# Crystals of space group Pmmm: transverse speed of sound, density and shear modulus

Calculated with PET-OMat-S in UPET 0.3.1, the transverse speed of sound, density and shear modulus of 7 crystals of space group Pmmm are listed here. The mean atomic mass is not a calculated result but follows from the formula.

```
crystal,transverse speed of sound (km/s),density (g/cm³),shear modulus (GPa),mean atomic mass (u)
SnPb3TeSe2S,1.73,7.312,22,132
CuPd3,2.02,10.934,44,96
NbVW2Si4Ge4,3.83,8.636,127,76
CoCu3,2.54,8.946,58,62
NbV2WSi8,4.56,6.146,128,50
NbV3Si4,3.51,5.402,66,45
WSi2GeO8,4.29,6.318,116,37
```

The highest transverse speed of sound is that of NbV2WSi8, at 4.56 km/s, and the lowest is that of SnPb3TeSe2S, at 1.73 km/s. A higher transverse speed of sound tends to go with a higher shear modulus, though not without exceptions. An exception is WSi2GeO8. Its transverse speed of sound, 4.29 km/s, is higher than that of NbVW2Si4Ge4, 3.83 km/s, but its shear modulus, 116 GPa, is lower than the 127 GPa of NbVW2Si4Ge4. The 4 crystals that contain silicon have a mean transverse speed of sound of 4.05 km/s, the others one of 2.10 km/s.